## Crystals of space group F-43m, calculated density and volume per atom

Below are the density and volume per atom of 10 crystals of space group F-43m, as calculated using CHGNet 0.3.0 in the chgnet package.

\begin{tabular}{lrr}
\hline
crystal & density (g/cm³) & volume per atom (Å³) \\
\hline
VAlRe2 & 13.07 & 14.3 \\
InFeAgPd & 9.54 & 16.8 \\
Mn2CoGe & 8.46 & 11.8 \\
SrFeSnBiO6 & 6.80 & 13.8 \\
NaLaTiTaO6 & 6.45 & 12.5 \\
MgCdCo4O8 & 5.68 & 10.5 \\
GaMo4S8 & 4.97 & 18.2 \\
K2InTl & 4.76 & 34.7 \\
MgZnAl4O8 & 3.96 & 9.7 \\
CsRbVF6 & 3.50 & 20.2 \\
\hline
\end{tabular}

Of the crystals listed, VAlRe2 has the highest density (13.07 g/cm³) and CsRbVF6 the lowest (3.50 g/cm³). The volume per atom and the density do not appear to be related in any consistent way here. For reference, density is mean atomic mass over volume per atom. Taking u and Å³, the quotient times 1.6605 is the density in g/cm³.